Values of maximum gap near the Fermi level and maximum atomic spin moment for point defects in crystals that contain nitrogen

Here you'll find 7 point defects in crystals that contain nitrogen. For each, the maximum gap near the Fermi level and maximum atomic spin moment were calculated with DD-RSH-CAM in the unnamed code. For the structures, we relied on a prior relaxation with r2SCAN.

\begin{tabular}{lrrrr}
\hline
crystal & crystal structure & defect & max. gap near the Fermi level (eV) & max. spin moment of an atom (μB) \\
\hline
GaN & wurtzite & Pt-doped, cell of 36 atoms & 2.66 & 1.32 \\
AgBC4N4 & P-43m & Zn-doped, cell of 40 atoms & 5.32 & 0.74 \\
Ge3N4 & P6\_3/m & Zn-doped, cell of 42 atoms & 1.34 & 0.67 \\
BeSiN2 & Pna2\_1 & In-doped, cell of 32 atoms & 5.46 & 0.45 \\
SrN6 & Fddd & O-doped, cell of 42 atoms & 5.87 & 0.24 \\
Zn2GaNO2 & Cmc2\_1 & Pb-doped, cell of 36 atoms & 1.33 & 0.23 \\
ZnSiN2 & Pna2\_1 & Sb-doped, cell of 32 atoms & 2.58 & 0.22 \\
\hline
\end{tabular}

Among these, O-doped SrN6 has the largest maximum gap near the Fermi level (5.87 eV) and Pb-doped Zn2GaNO2 has the smallest maximum gap near the Fermi level (1.33 eV). The maximum atomic spin moment doesn't follow the maximum gap near the Fermi level in any obvious pattern across this table.